**Crystals of two elements and their maximum atomic spin moment and degree of spin polarisation near the Fermi level**

Below are 7 crystals of two elements with their maximum atomic spin moment and degree of spin polarisation near the Fermi level. The values come from calculations with r2SCAN, run in the unnamed code. All structures had been relaxed with PBE first. That is a different method from the one used here. The mean atomic mass comes from the formula, not from the calculations.

| crystal | structure | mean atomic mass (u) | max. spin moment of an atom (μB) | degree of spin polarisation (%) |
|---|---|---|---|---|
| FeO | rock salt | 35.9 | 3.530 | 99.4 |
| FeCo | CsCl type | 57.4 | 3.112 | 12.2 |
| Fe4Ni | C2/m | 56.4 | 2.878 | 70.6 |
| Cd4Co3 | C2/m | 89.5 | 1.816 | 9.6 |
| MoO2 | P4_2/mnm | 42.6 | 1.189 | 100.0 |
| Ni2O3 | R-3c | 33.1 | 0.962 | 100.0 |
| Ni5Pt | C2/m | 81.4 | 0.900 | 65.3 |

Split the table into the 3 crystals that contain oxygen and the rest. The mean degree of spin polarisation near the Fermi level is 99.8 % for the first group and 39.4 % for the second. Crystals with a higher degree of spin polarisation near the Fermi level mostly have a lower mean atomic mass. One exception is MoO2. It has a higher degree of spin polarisation near the Fermi level than FeO (100.0 % against 99.4 %), but a higher mean atomic mass (42.6 u against 35.9 u).